Computed values for crystals of two elements: volume per atom and density of states near the Fermi level

The table lists the volume per atom and density of states near the Fermi level of 12 crystals of two elements. All values were calculated with r2SCAN in the unnamed plane-wave code.

```json
[
  {"crystal": "Ge2Sn3", "structure": "R-3m", "volume per atom (Å³)": 30.46, "DOS within 0.2 eV of the Fermi level (states/eV per atom)": 0.138},
  {"crystal": "ThPd", "structure": "Pnma", "volume per atom (Å³)": 24.42, "DOS within 0.2 eV of the Fermi level (states/eV per atom)": 0.823},
  {"crystal": "YSi2", "structure": "R-3m", "volume per atom (Å³)": 20.95, "DOS within 0.2 eV of the Fermi level (states/eV per atom)": 0.418},
  {"crystal": "ZrAu2", "structure": "I4/mmm", "volume per atom (Å³)": 18.74, "DOS within 0.2 eV of the Fermi level (states/eV per atom)": 0.547},
  {"crystal": "YIr2", "structure": "cubic Laves", "volume per atom (Å³)": 17.85, "DOS within 0.2 eV of the Fermi level (states/eV per atom)": 0.560},
  {"crystal": "ZrNi", "structure": "Cmcm", "volume per atom (Å³)": 16.54, "DOS within 0.2 eV of the Fermi level (states/eV per atom)": 0.546},
  {"crystal": "AgMo", "structure": "R-3m", "volume per atom (Å³)": 16.24, "DOS within 0.2 eV of the Fermi level (states/eV per atom)": 0.711},
  {"crystal": "LiGa3", "structure": "Cu3Au type", "volume per atom (Å³)": 16.01, "DOS within 0.2 eV of the Fermi level (states/eV per atom)": 0.302},
  {"crystal": "NiCl", "structure": "rock salt", "volume per atom (Å³)": 15.15, "DOS within 0.2 eV of the Fermi level (states/eV per atom)": 0.754},
  {"crystal": "Na2F3", "structure": "R-3c", "volume per atom (Å³)": 13.41, "DOS within 0.2 eV of the Fermi level (states/eV per atom)": 1.661},
  {"crystal": "NiCu7", "structure": "Fm-3m", "volume per atom (Å³)": 11.27, "DOS within 0.2 eV of the Fermi level (states/eV per atom)": 0.315},
  {"crystal": "ScC2", "structure": "P6/mmm", "volume per atom (Å³)": 8.36, "DOS within 0.2 eV of the Fermi level (states/eV per atom)": 0.326}
]
```

At the top of the range in volume per atom stands Ge2Sn3, with 30.46 Å³. At the bottom stands ScC2, with 8.36 Å³. The volume per atom and the density of states near the Fermi level are not related in any clear way here.